The table lists the change in volume per atom, distance to the site's neighbours and maximum atomic spin moment of 9 point defects in crystals that contain zirconium. All values were calculated with rev-vdW-DF2 in VASP 6.6.1.

| crystal | crystal structure | defect | change in volume (%) | mean distance to neighbours (Å) | max. spin moment of an atom (μB) |
|---|---|---|---|---|---|
| ZrTaTe4 | P-3m1 | Cr-doped, cell of 24 atoms | −0.013 | 2.7502 | 2.7 |
| ZrWTe2Se2 | P3m1 | V-doped, cell of 24 atoms | −2.169 | 2.6632 | 1.4 |
| ZrHfSe4 | P-3m1 | Nb-doped, +1.5% biaxial strain in the (0001) plane, cell of 24 atoms | −0.428 | 2.6523 | 0.6 |
| ZrPt2Se6 | P-3m1 | V-doped, cell of 36 atoms | −1.893 | 2.5921 | 1.6 |
| Zr2TiVS8 | P-3m1 | Se-doped, cell of 36 atoms | 0.681 | 2.5836 | 1.1 |
| ZrVSe2S2 | P-3m1 | 12.5% As | −1.598 | 2.5070 | 1.0 |
| ZrPtSe2S2 | P3m1 | V-doped, cell of 24 atoms | −3.218 | 2.5043 | 1.3 |
| ZrTiSeS3 | P3m1 | V-doped, cell of 24 atoms | −3.543 | 2.4078 | 0.8 |
| ZrWSeS3 | P3m1 | Fe-doped, cell of 24 atoms | −0.525 | 2.3992 | 1.6 |

The distance to the site's neighbours gives no useful guide to the maximum atomic spin moment for these crystals.